# Minimum direct gaps for a set of crystals that contain silicon

For this exercise I calculated the minimum direct gaps of 10 crystals that contain silicon with SCAN, running VASP 6.6.1, and collected the results in the table below. The crystal structures come from an earlier relaxation with PBEsol. I did not calculate the mean atomic mass. It comes directly from the chemical formula.

```
crystal           mean atomic mass (u)  minimum direct gap (eV)
Si3N4 (I-43d)                    20.04                     4.87
Si5GeN8 (I-4)                    23.22                     4.32
Si6SnC7 (R3m)                    26.52                     2.51
ZrSiO4 (I4_1/a)                  30.55                     4.88
Si11Ge (P3m1)                    31.80                     1.28
ZnCdSi2O6 (R3)                   33.00                     3.78
SiGe2SnO8 (Cmm2)                 35.00                     2.36
SrSiN2 (P2_1/c)                  35.93                     3.61
Si5Sn (I-4m2)                    43.19                     0.52
Si2PbN4 (Cc)                     45.63                     1.42
```

A larger minimum direct gap tends to come with a lower mean atomic mass here, although the pattern is not strict. Not every pair fits. The mean atomic mass of SrSiN2 is higher than that of Si11Ge (35.93 u against 31.80 u), although the minimum direct gap of SrSiN2 is larger (3.61 eV against 1.28 eV).